Band gaps of crystals of space group P2 that contain oxygen

Listed below are 16 crystals of space group P2 that contain oxygen with their band gaps, as computed with r2SCAN in GPAW. Values of the mean atomic mass were not calculated but follow from the composition stated in the formula.

| crystal | mean atomic mass (u) | band gap (eV) |
|---|---|---|
| Hf2WGeO8 | 61.8 | 1.17 |
| AlInAg2W4O16 | 56.2 | 2.31 |
| ZnCdW2O8 | 56.1 | 3.32 |
| ZrHf2NbO8 | 55.8 | 0.00 |
| ZrHf2TiO8 | 52.0 | 3.47 |
| ZrHf2SiO8 | 50.4 | 4.24 |
| WSiGeO6 | 42.3 | 1.16 |
| ZrHfTiSiO8 | 39.5 | 3.09 |
| TiV2WO8 | 38.5 | 0.22 |
| MgCdMo2O8 | 38.1 | 2.71 |
| TaNbAl2O8 | 38.0 | 3.79 |
| HfSi2GeO8 | 36.3 | 4.46 |
| HfTiSi2O8 | 34.2 | 3.02 |
| MgZnMo2O8 | 34.1 | 2.68 |
| NbSiGeO6 | 32.2 | 0.00 |
| ZrSiO4 | 30.6 | 5.18 |

Although their mean atomic mass is almost equal, 56.1 u for ZnCdW2O8 and 55.8 u for ZrHf2NbO8, the two differ clearly in band gap: 3.32 eV against 0.00 eV. For these crystals, the mean atomic mass and the band gap appear unrelated. The 3 crystals that contain niobium have a mean band gap of 1.26 eV, the others a mean of 2.85 eV.